### Calculated mean nearest-neighbour distance and surface energy for films with (110) faces

The table lists the mean nearest-neighbour distance and surface energy of 7 films with (110) faces, calculated with PBE in the unnamed code.

| crystal | crystal structure | film | mean nearest-neighbour distance (Å) | surface energy (J/m²) |
|---|---|---|---|---|
| NiMoSi(110) | half-Heusler | 7.9 Å | 2.38 | 1.710 |
| PbBi(110) | P4/mmm | 15.0 Å | 3.43 | 0.347 |
| NiRu3(110) | Cmc2_1 | 4.5 Å | 2.46 | 2.952 |
| Sr2SnBiP2(110) | P4mm | 12.6 Å | 2.70 | 0.335 |
| LaSb2(110) | Cmce | 9.0 Å | 3.02 | 0.794 |
| GdScSi2(110) | Amm2 | 8.4 Å | 2.62 | 1.104 |
| Cs2TlMoF6(110) | Fm-3m | 13.5 Å | 2.31 | 0.177 |

Of all the crystals listed, NiRu3(110) has the highest surface energy (2.952 J/m²) and Cs2TlMoF6(110) the lowest (0.177 J/m²). No clear connection between mean nearest-neighbour distance and surface energy appears among the crystals listed.